Surface energy and band gap across films with (11-20) faces

What the table holds is the surface energy and band gap of 10 films with (11-20) faces, and every value comes from a PBE calculation run in GPAW 26.7.0.

| crystal | crystal structure | film | surface energy (J/m²) | band gap (eV) |
|---|---|---|---|---|
| CaHCl(11-20) | P6_3/mmc | 7.7 Å | 0.5 | 3.34 |
| SrSnSe2(11-20) | R-3m | 4.4 Å | 0.3 | 2.05 |
| Hg2SeS(11-20) | P3m1 | 8.7 Å | 0.1 | 0.92 |
| ZrHf(11-20) | WC type | 6.4 Å | 1.8 | 0.00 |
| WMo2(11-20) | P-3m1 | 6.7 Å | 3.0 | 0.00 |
| HfGa(11-20) | WC type | 10.9 Å | 1.3 | 0.00 |
| TaC(11-20) | P6_3mc | 5.1 Å | 2.0 | 0.00 |
| SiGe2Pb(11-20) | R3m | 10.6 Å | 0.6 | 0.00 |
| Al2InAs3(11-20) | P3m1 | 6.2 Å | 0.6 | 0.46 |
| Lu(11-20) | hcp | 10.5 Å | 1.1 | 0.00 |

Broadly, crystals with a higher surface energy have a smaller band gap, though not every pair follows this. Not every pair fits. With 0.5 J/m², CaHCl(11-20) has a higher surface energy than Hg2SeS(11-20) (0.1 J/m²), and still its band gap of 3.34 eV is larger than that of Hg2SeS(11-20), 0.92 eV. If we look down the surface energy column, WMo2(11-20) has the highest surface energy, 3.0 J/m², while Hg2SeS(11-20) has the lowest surface energy, 0.1 J/m².